The table below lists the mean nearest-neighbour distance and effective electron mass of 13 crystals of space group C2/m, all calculated with r2SCAN in the unnamed code.

\begin{tabular}{lrr}
\hline
crystal & mean nearest-neighbour distance (Å) & electron mass (mₑ) \\
\hline
Sr2Sb2S3O2 & 2.33 & 0.381 \\
RbK5F6 & 2.64 & 0.532 \\
SrCaCd4As4 & 2.79 & 0.072 \\
Mg3Zn2O5 & 2.10 & 0.314 \\
Sc3Ga4InO12 & 1.97 & 0.352 \\
Mg2TaN3 & 2.13 & 0.412 \\
LaYSc8Ga2N12 & 2.22 & 0.296 \\
Li2AlGaO4 & 1.97 & 0.486 \\
Mg5Sn2O7 & 2.05 & 0.395 \\
Sc2Ga2InN5 & 2.15 & 0.587 \\
Bi4PIO4 & 2.40 & 0.194 \\
Tl2CuAuO2 & 2.09 & 0.477 \\
SiGeSn2O8 & 1.87 & 0.266 \\
\hline
\end{tabular}

In this table, effective electron mass and mean nearest-neighbour distance show no clear connection. No crystal in the table exceeds the effective electron mass of Sc2Ga2InN5, at 0.587 mₑ, and none falls below that of SrCaCd4As4, at 0.072 mₑ.